Below are the distance to the site's neighbours and change in volume per atom of 15 point defects in crystals that contain gallium. All values were calculated with PBEsol in VASP.

| crystal | crystal structure | defect | mean distance to neighbours (Å) | change in volume (%) |
|---|---|---|---|---|
| Ga2InSbAs2 | P3m1 | 12.5% Cd | 2.68 | 1.1 |
| GaIn2N3 | P3m1 | Sn-doped, cell of 24 atoms | 2.09 | 0.6 |
| GaSb | zinc blende | 12.5% Cd | 2.72 | 1.7 |
| Ga4PN3 | P-43m | Se-doped, cell of 32 atoms | 2.36 | 0.9 |
| Ga4SbAs3 | R3m | Si-doped, cell of 32 atoms | 2.38 | -0.6 |
| GaInAs2 | Cm | 25% Ge | 2.51 | 1.7 |
| AlGaAsN | P3m1 | 25% S | 2.36 | -1.2 |
| GaInP2 | Cm | 16.7% Hf | 2.49 | 0.2 |
| Ga3AlN4 | Pm | Mn-doped, cell of 32 atoms | 1.96 | 0.6 |
| Al3GaO6 | R3 | 16.7% Si | 1.82 | 2.2 |
| AlGa3P4 | Pmm2 | Sn-doped, cell of 32 atoms | 2.51 | 1.3 |
| AlGa2InSb4 | Pmm2 | Ge-doped, cell of 32 atoms | 2.53 | -1.4 |
| Ga5SbAs4 | R3m | Zn-doped, cell of 30 atoms | 2.44 | -0.9 |
| AlGa2In3Sb6 | Cm | Sn-doped, cell of 24 atoms | 2.85 | 1.1 |
| Al5Ga3N8 | P3m1 | 4.17% C | 1.96 | 0.8 |

Among these crystals, the distance to the site's neighbours is largest for Sn-doped AlGa2In3Sb6 (2.85 Å) and smallest for Al3GaO6 with 16.7% Si (1.82 Å). For these crystals, knowing the distance to the site's neighbours says little about the change in volume per atom. GaInP2 with 16.7% Hf and Ge-doped AlGa2InSb4 have nearly the same distance to the site's neighbours (2.49 Å and 2.53 Å) but clearly different changes in volume per atom (0.2 % and -1.4 %).